We calculate the lattice parameter b, volume per atom and density of 6 crystals of space group P2_1 that contain chlorine with PBEsol in VASP, and the table below gives the results.

\begin{tabular}{lrrr}
\hline
crystal & b (Å) & volume per atom (Å³) & density (g/cm³) \\
\hline
Co2As2PCl & 5.5542 & 14.364 & 6.438 \\
VPb2Se2ClO8 & 5.2796 & 15.494 & 6.022 \\
Ni2Sb2PCl & 5.8640 & 17.442 & 6.781 \\
Pd2Sb2PCl & 6.1698 & 19.989 & 7.238 \\
Pt2Sb2PCl & 6.1209 & 20.127 & 9.627 \\
Cs2HgCl4 & 7.3608 & 35.748 & 4.036 \\
\hline
\end{tabular}

The lattice parameter b tends to rise with the volume per atom: where the volume per atom is larger, the lattice parameter b is mostly larger too. VPb2Se2ClO8 and Co2As2PCl go against this tendency: VPb2Se2ClO8 has the larger volume per atom (15.494 Å³ against 14.364 Å³), yet its lattice parameter b is smaller, 5.2796 Å against 5.5542 Å.